# Crystals of space group Cm that contain nitrogen compared by effective hole mass and effective electron mass

For 8 crystals of space group Cm that contain nitrogen, the table gives the effective hole mass and effective electron mass that r2SCAN calculations in VASP yield. A relaxation with PBE precedes these calculations and supplies the structures. Unlike the other columns, the mean atomic mass comes from the formula alone, not from the calculations.

| crystal | mean atomic mass (u) | hole mass (mₑ) | electron mass (mₑ) |
|---|---|---|---|
| ZrTi5N4O6 | 30 | 0.9 | 1.4 |
| Na2LiC3N3O3 | 15 | 2.5 | 0.6 |
| ScInN2 | 47 | 0.7 | 0.5 |
| Sc2AlGaN4 | 30 | 0.4 | 0.4 |
| GaAlN2 | 31 | 0.5 | 0.2 |
| Al4Ga4P7N | 39 | 0.3 | 0.2 |
| YAl2In3N6 | 48 | 1.2 | 0.2 |
| GaInN2 | 53 | 0.2 | 0.1 |

Crystals with a larger effective electron mass mostly have a lower mean atomic mass. ScInN2 runs against this tendency: its effective electron mass is larger than that of GaAlN2 (0.5 mₑ against 0.2 mₑ), yet its mean atomic mass is higher (47 u against 31 u). The effective electron mass ranges from 0.1 mₑ for GaInN2 to 1.4 mₑ for ZrTi5N4O6. The 4 crystals that contain gallium have a mean effective electron mass of 0.2 mₑ, the others a mean of 0.7 mₑ.